# Computed distance to the site's neighbours and substitution energy for silicon-doped crystals

The table below lists the distance to the site's neighbours and substitution energy of 8 silicon-doped crystals, calculated with PET-MAD-S 1.6 in UPET.

```
crystal    crystal structure                      defect  mean distance to neighbours (Å)  substitution energy (eV)
GeSb2Te4                R-3m  Si-doped, cell of 28 atoms                           2.9263                     0.457
YAl2             cubic Laves  Si-doped, cell of 24 atoms                           2.7812                     0.156
Mo                       bcc  Si-doped, cell of 32 atoms                           2.7193                    -0.569
In2SbAs                  R3m  Si-doped, cell of 28 atoms                           2.5661                     1.030
RbGaSbH                 P3m1  Si-doped, cell of 36 atoms                           2.4685                     1.628
Ti2CN                 P4/mmm  Si-doped, cell of 32 atoms                           2.3088                     3.713
B2PN                    P3m1  Si-doped, cell of 48 atoms                           1.9227                     1.749
AlGaIn2N4                I-4  Si-doped, cell of 32 atoms                           1.8179                    -2.107
```

Sorting by distance to the site's neighbours does not sort the crystals by substitution energy in any clear way, so the two seem unrelated in this table. Si-doped Ti2CN has the highest substitution energy, 3.713 eV, and Si-doped AlGaIn2N4 the lowest, -2.107 eV.

We treat the defects as neutral and take the pure elements as the source and sink of atoms for their energies.